We calculate the formation energy and volume per atom of 12 crystals that contain silicon with PBE in the unnamed plane-wave code, and the following table reports the results.

```
crystal            formation energy (eV/atom)  volume per atom (Å³)
SiGe5Sb8 (Pm)                            0.27                  34.3
ZrSi2N4 (Cc)                            -1.04                  11.0
Ti3VSi2Ge2 (Pmmm)                       -0.40                  15.1
Ru4SiGe3 (R3)                           -0.34                  14.3
Si5C (Amm2)                              0.28                  16.9
Si2Ge2Sn (R3m)                           0.10                  24.7
Zr3SiO8 (Pmm2)                          -3.00                  11.3
Pt8Si5Ge3 (Pm)                          -0.59                  16.0
TiReSi (P-62m)                          -0.73                  14.5
ScAuSi (P-6m2)                          -0.76                  17.9
PdRuSi2 (P2_1/m)                        -0.60                  14.3
Si2Sn3Pb3 (P3m1)                         0.30                  34.6
```

On the whole, the formation energy grows with the volume per atom, although the trend admits exceptions. Compare ScAuSi with Ru4SiGe3. The volume per atom of ScAuSi is larger (17.9 Å³ against 14.3 Å³), while its formation energy is lower (-0.76 eV/atom against -0.34 eV/atom). Among these crystals, Si2Sn3Pb3 has the highest formation energy, 0.30 eV/atom, and Zr3SiO8 the lowest, -3.00 eV/atom.